### Films with (001) faces, mean nearest-neighbour distance and surface energy

Listed below are mean nearest-neighbour distance and surface energy of 7 films with (001) faces. All values were calculated with PET-MAD-S 1.6+D3(BJ) using UPET 0.3.1.

```
crystal	crystal structure	film	mean nearest-neighbour distance (Å)	surface energy (J/m²)
NaBr(001)	rock salt	11.8 Å	2.92	0.3
NaF(001)	rock salt	11.6 Å	2.28	0.5
ZrHfO4(001)	P2_1	15.7 Å	2.04	3.1
TaNO(001)	C2/m	6.4 Å	1.93	1.4
TiO2(001)	C2/m	6.3 Å	1.85	0.7
AgCl(001)	rock salt	10.9 Å	2.71	0.4
ScN(001)	rock salt	11.3 Å	2.20	1.8
```

- ZrHfO4(001) has the highest surface energy in the table, 3.1 J/m². The lowest belongs to NaBr(001), with 0.3 J/m².
- Broadly, mean nearest-neighbour distance falls as surface energy rises.
- ZrHfO4(001) and TiO2(001) go against this tendency. The surface energy of ZrHfO4(001) is 3.1 J/m² and that of TiO2(001) is 0.7 J/m², but the mean nearest-neighbour distance of ZrHfO4(001), 2.04 Å, is larger than that of TiO2(001), 1.85 Å.
- The surface energy averages 1.7 J/m² among the 3 crystals that contain oxygen and 0.8 J/m² among the rest.